**Crystals of space group Pa-3: lattice parameter a and density**

Listed below are 10 crystals of space group Pa-3. Their lattice parameter a and density were calculated in VASP with PBEsol.

```
crystal	a (Å)	density (g/cm³)
IrO2	4.88	12.8
PtAs2	5.98	10.7
HgSe2	6.71	7.9
SnO2	5.12	7.5
CdO2	5.31	6.4
RuS2	5.58	6.3
ZnO2	4.87	5.6
FeS2	5.33	5.3
ZnS2	5.89	4.2
MgF2	4.94	3.4
```

No clear link between density and lattice parameter a appears here. HgSe2 tops the table in lattice parameter a with 6.71 Å, and ZnO2 comes last with 4.87 Å.